### Computed band gaps for crystals that contain oxygen

This entry gives the calculated band gaps for 12 crystals that contain oxygen, obtained with PBEsol0 in the unnamed plane-wave code. The crystal structures come from an earlier relaxation with a different method, PBE. Unlike the other columns, the mean atomic mass follows directly from the formula, not from the calculations.

```
crystal             mean atomic mass (u)  band gap (eV)
MoTeO6 (P4mm)                      39.94            2.2
TaBi2PO8 (Cm)                      63.16            4.8
LaLu2BiO6 (P-3m1)                  79.38            2.9
ZrHfO4 (Pc)                        55.62            6.1
Y2SiGeO7 (Cm)                      35.50            6.8
LaAl2BiO6 (P-3m1)                  49.78            3.9
Sr3ZrSn2O9 (P-3m1)                 49.03            5.1
SrCaTi2O6 (Pmm2)                   31.94            4.3
Li2NbVO6 (R3)                      25.37            4.7
TaAlO4 (Cmc2_1)                    45.32            5.6
Sr2MgWO6 (I4/m)                    47.94            5.0
La2O3 (P-3m1)                      65.16            6.0
```

The mean atomic mass and the band gap show no clear relation in this table. Among the crystals that contain bismuth, 3 in number, the band gap averages 3.9 eV. Among the rest it averages 5.1 eV. Y2SiGeO7 shows the largest band gap in the table, at 6.8 eV, while MoTeO6 shows the smallest band gap, at 2.2 eV.